Calculated minimum direct gaps for 7 crystals of space group P4mm are given in the table. The calculations used PBE as implemented in GPAW. The crystal structures had been relaxed with rev-vdW-DF2 before these calculations. Unlike the other columns, the mean atomic mass is taken from the formula rather than from any calculation.

```
crystal	minimum direct gap (eV)	mean atomic mass (u)
HfPbO3	2.60	87
PbTiO3	2.15	61
SnPbO2	1.83	89
CuSn2SbF8	1.67	48
PbSnS2	0.65	98
CuSn2SbBr8	0.47	88
CuSn2SbCl8	0.40	59
```

The minimum direct gap and the mean atomic mass vary largely independently of each other in these data. CuSn2SbCl8 shows the smallest minimum direct gap (0.40 eV), and HfPbO3 the largest (2.60 eV).